Point defects in crystals that contain gallium compared by change in volume per atom and distance to the site's neighbours

Calculated values of change in volume per atom and distance to the site's neighbours for 17 point defects in crystals that contain gallium follow. All runs used PET-OMat-S in UPET.

```
crystal,crystal structure,defect,change in volume (%),mean distance to neighbours (Å)
ThGaRh,P-62m,16.7% Zr,-2.678,3.05
Al3Ga3P2N4,Cm,"C-doped, cell of 36 atoms",-2.670,2.04
Al2Ga2SbAs3,P-4m2,"Ge-doped, cell of 32 atoms",-1.482,2.47
Ga4As3P,P-43m,"Si-doped, cell of 32 atoms",-0.271,2.39
ZnGa4CdO8,F-43m,"Ni-doped, cell of 28 atoms",-0.177,2.06
AlGa,R-3m,"Ge-doped, cell of 32 atoms",0.002,2.93
Al3GaO6,Cm,"Ge-doped, cell of 40 atoms",0.044,1.78
Al3Ga2As3P2,Cm,12.5% S,0.066,2.48
Al3Ga2N5,R-3m,25% Si,0.104,1.97
GaIn2As3,P3m1,"Sn-doped, cell of 24 atoms",0.699,2.67
Al2Ga4AsP5,Pmm2,6.25% Cd,0.951,2.53
Al3Ga2InN6,Cm,"Eu-doped, cell of 48 atoms",1.126,2.27
Ta2GaC,P6_3/mmc,"Sn-doped, cell of 32 atoms",1.148,3.02
Al4GaN5,R3m,"Sn-doped, cell of 40 atoms",1.300,2.05
GaAl3As4,R3m,"Cd-doped, cell of 32 atoms",1.352,2.60
AlGaO3,Cm,16.7% N,2.067,1.93
GaIn3N4,Pm,16.7% Pb,3.211,2.28
```

- There is no evident relation between change in volume per atom and distance to the site's neighbours in these data.
- The 3 crystals that contain oxygen have a mean distance to the site's neighbours of 1.92 Å, the others one of 2.48 Å.
- For Eu-doped Al3Ga2InN6 and Sn-doped Ta2GaC, the change in volume per atom is close (1.126 %, 1.148 %), while the distance to the site's neighbours is not (2.27 Å, 3.02 Å).
- The distance to the site's neighbours is largest for ThGaRh with 16.7% Zr (3.05 Å) and smallest for Ge-doped Al3GaO6 (1.78 Å).